### Crystals that contain cobalt and their calculated formation energy, mean nearest-neighbour distance and density

What you see in the table are the formation energy, mean nearest-neighbour distance and density of 13 crystals that contain cobalt, calculated with r2SCAN using the unnamed code. Unlike the other columns, the mean atomic mass is fixed by the formula alone.

```
crystal      structure  formation energy (eV/atom)  mean nearest-neighbour distance (Å)  mean atomic mass (u)  density (g/cm³)
Ca2Co2O5        P4/mmm                      -2.003                               2.0173                    31              4.6
FeCoSi4          Fd-3m                      -0.243                               2.3075                    38              5.0
Al3CoNiCu         Cmcm                      -0.294                               2.4343                    44              6.0
Ti2CoNiSi2      P2_1/m                      -0.815                               2.3747                    45              5.8
NbAl5Co4        P4/mmm                      -0.506                               2.4857                    46              6.3
Co4Si3Ge          P2_1                      -0.359                               2.3091                    49              7.5
Co3PtSi8          C2/m                      -0.430                               2.3001                    50              6.2
AlGa4Co5        P4/mmm                      -0.251                               2.4578                    60              8.7
Co2Ni2SiGe3         P1                      -0.247                               2.3026                    60              7.9
HfAl3Co4         Im-3m                      -0.462                               2.5310                    62              8.2
Co6PtRh4Ir          P1                      -0.016                               2.5289                    96             12.5
La2Ga5In5Co      I-4m2                      -0.329                               2.7443                    97              7.0
CoAu5Sn6         P-3m1                      -0.092                               2.7399                   146             11.2
```

In general, a higher mean atomic mass comes with a larger mean nearest-neighbour distance in this table, with some exceptions. Co3PtSi8 and Al3CoNiCu go against the trend. Co3PtSi8 has the higher mean atomic mass of the two (50 u versus 44 u), but its mean nearest-neighbour distance of 2.3001 Å is smaller than the 2.4343 Å we get for Al3CoNiCu. Look also at Co2Ni2SiGe3 and NbAl5Co4. Here Co2Ni2SiGe3 has the higher mean atomic mass, 60 u against 46 u, while its mean nearest-neighbour distance, at 2.3026 Å, is smaller than that of NbAl5Co4, which is 2.4857 Å. If you scan the mean nearest-neighbour distance column, the top value belongs to La2Ga5In5Co with 2.7443 Å and the bottom value to Ca2Co2O5 with 2.0173 Å.